The data set covers 10 crystals that contain lead. For each of them it gives the formation energy, band gap, volume per atom and density, calculated with PBEsol using ABINIT 10.8.3.

| crystal | structure | formation energy (eV/atom) | band gap (eV) | volume per atom (Å³) | density (g/cm³) |
|---|---|---|---|---|---|
| Nb2PbO6 | P-31m | -2.42 | 2.069 | 14.3 | 6.3 |
| Ru4Si3Pb | R3 | -0.25 | 0.000 | 14.4 | 10.0 |
| Ba3HfPb2O9 | P4/mmm | -2.29 | 0.000 | 15.3 | 8.3 |
| NaPbI3 | cubic perovskite | -0.86 | 1.121 | 47.8 | 4.2 |
| ZrTiPb2O6 | Fm-3m | -2.43 | 2.362 | 13.0 | 8.3 |
| ZrTiPb2O6 | Amm2 | -2.45 | 2.216 | 13.4 | 8.0 |
| ZrTiPb2O6 | Pmm2 | -2.45 | 2.329 | 13.6 | 8.0 |
| Sr2TiPbO6 | I4/m | -2.48 | 1.691 | 13.1 | 6.7 |
| Ag2Pb | antifluorite | 0.33 | 0.000 | 23.7 | 9.9 |
| SnPb3C2 | P-3m1 | 0.94 | 0.000 | 24.1 | 8.8 |

On the whole, volume per atom follows formation energy: where the formation energy is higher, the volume per atom tends to be larger. One exception is Ag2Pb: its formation energy is higher than that of NaPbI3 (0.33 eV/atom against -0.86 eV/atom), yet its volume per atom is smaller, at 23.7 Å³ against 47.8 Å³. Of the entries, 6 contain oxygen. Their mean volume per atom is 13.8 Å³, while the remaining crystals average 27.5 Å³. The largest volume per atom in the table belongs to NaPbI3, at 47.8 Å³, and the smallest to ZrTiPb2O6 (Fm-3m), at 13.0 Å³.

Some of these crystals exist only on paper. The calculations do not tell whether all of them can be made.